The table below lists Poisson's ratio and elastic constant C33 for 12 crystals that contain palladium, calculated with MACE-MPA-0 in MACE.

| crystal | structure | Poisson's ratio | C33 (GPa) |
|---|---|---|---|
| Pd3RuSi3Ge | R3 | 0.29 | 189.7 |
| Th2Pd | I4/mcm | 0.36 | 111.8 |
| Fe2PdRh | P4/mmm | 0.32 | 208.3 |
| AgPd2Sn | P4/mmm | 0.35 | 134.2 |
| CuPdSnBi | P3m1 | 0.37 | 117.1 |
| Th2Au3Pd | P-6m2 | 0.43 | 108.0 |
| GaPd5P | P4/mmm | 0.33 | 218.5 |
| Pd6SiGe2 | P-62m | 0.36 | 172.6 |
| Pd6SiGe2 | P-6 | 0.37 | 155.1 |
| Pd6SiGeSn | P-6 | 0.37 | 145.4 |
| Hg4Pd5 | I4/mmm | 0.37 | 136.0 |
| MnFeNi5Pd | P4/mmm | 0.28 | 271.0 |

Poisson's ratio and elastic constant C33 run against each other here: a higher Poisson's ratio mostly comes with a lower elastic constant C33. Compare Pd6SiGe2 (P-6) with Th2Pd: Poisson's ratio 0.37 against 0.36, so Pd6SiGe2 (P-6) has the higher Poisson's ratio. Its elastic constant C33, 155.1 GPa, is still higher than the 111.8 GPa of Th2Pd. Of all entries, MnFeNi5Pd has the highest elastic constant C33, at 271.0 GPa. Th2Au3Pd has the lowest, at 108.0 GPa.